Summary of density and band gap for crystals of space group C2 that contain sulfur

For 9 crystals of space group C2 that contain sulfur, the density and band gap were calculated with rVV10, using the unnamed plane-wave code. The results are given in the table below. The mean atomic mass in the table is not a result of the calculations. It follows directly from the formula.

```
crystal        mean atomic mass (u)  density (g/cm³)  band gap (eV)
CoPS3                            37             3.42            0.0
VNiP2S6                          36             3.13            0.0
VCoP2S6                          36             3.13            0.0
ZrHf2Te2Se2S2                   103             6.22            0.2
Hf3Te2Se2S2                     113             6.82            0.3
BiTeS2                          100             5.44            0.3
VFeP2S6                          36             3.08            0.4
VMnP2S6                          36             3.00            0.9
AgBP2S6                          37             2.93            1.0
```

In most cases, a higher mean atomic mass goes together with a higher density. Comparing AgBP2S6 with VNiP2S6 shows an exception. The mean atomic mass of AgBP2S6 is higher (37 u against 36 u), while its density is lower (2.93 g/cm³ against 3.13 g/cm³).

The lower density of AgBP2S6 comes from the space its atoms occupy. Its volume per atom is 21.12 Å³, compared with 19.33 Å³ for VNiP2S6, and this outweighs the heavier atoms of AgBP2S6, because density is mean atomic mass divided by volume per atom. The mean density is 6.16 g/cm³ for the 3 crystals that contain tellurium, and 3.12 g/cm³ for all the others. The highest density in the table belongs to Hf3Te2Se2S2 (6.82 g/cm³), and the lowest belongs to AgBP2S6 (2.93 g/cm³). The calculations do not establish that every crystal here can be made, and a few exist only on paper.